Calculations with PBE0@PBE in GPAW 26.7.0 give the band gaps of the 10 crystals of space group Pmn2_1 listed in the table below. The structures used here are not relaxed with the present method but had been relaxed earlier with PBE+D3(BJ). The mean atomic mass needs no calculation of this kind, since the formula determines it.

```
crystal,band gap (eV),mean atomic mass (u)
Sb2TeSI2,2.1,109.5
Sn2BrN,1.2,82.8
W2TeS3,1.8,98.6
SnO,2.7,67.4
W2Se3S,1.9,106.1
Sb4Se3S3,2.0,82.0
Sb2SeSI2,2.7,101.4
SbAsS3,2.1,58.6
Sb2S2IBr,3.0,85.7
Sb4Se5S,1.9,91.4
```

Of all the crystals in the table, Sb2S2IBr has the largest band gap, 3.0 eV, and Sn2BrN the smallest, 1.2 eV. Between the band gap and the mean atomic mass no clear relation can be seen in this table. It is useful to split the table. The 3 crystals that contain iodine average 2.6 eV in band gap, while the others average 1.9 eV.